Each row below is one of 12 films that contain silicon, with its ionisation energy and band gap as calculated by CP2K using PBE+D3. The geometries going into these calculations come from a prior relaxation with PBE.

| crystal | crystal structure | film | ionisation energy (eV) | band gap (eV) |
|---|---|---|---|---|
| SrAl2Si2(10-11) | P-3m1 | 6.5 Å | 4.27 | 0.2 |
| ZnSiAsP(11-20) | R3m | 3.9 Å | 4.92 | 0.5 |
| Si2GeC(110) | Pmc2_1 | 12.0 Å | 4.92 | 0.9 |
| SnSiO4(100) | P-42_1m | 9.1 Å | 7.47 | 1.8 |
| Si3N4(0001) | P6_3/m | 7.3 Å | 5.87 | 1.9 |
| Si5Se2O8(001) | – | 9 Å, Se at the surface | 6.43 | 2.4 |
| Li4SiGeS6(010) | Cm | 11.8 Å | 6.05 | 2.4 |
| SiGeO4(001) | P2_1 | 14.3 Å | 8.17 | 2.7 |
| SiC(10-10) | P6_3mc | 5.4 Å, H-capped | 5.09 | 3.2 |
| SiO2(0001) | P3_121 | 7.4 Å | 8.54 | 3.7 |
| Si2CN4(100) | Aea2 | 11.1 Å | 6.75 | 3.7 |
| SiCO4(010) | Cc | 3.9 Å | 8.18 | 5.9 |

On the whole, band gap and ionisation energy rise together here: a larger band gap usually comes with a higher ionisation energy. The trend does not hold for SiC(10-10) and SnSiO4(100). SiC(10-10) has a larger band gap than SnSiO4(100) (3.2 eV and 1.8 eV). Its ionisation energy of 5.09 eV is still lower than the 7.47 eV of SnSiO4(100). The mean band gap is 3.4 eV for the 4 crystals that contain carbon and 1.9 eV for all the others.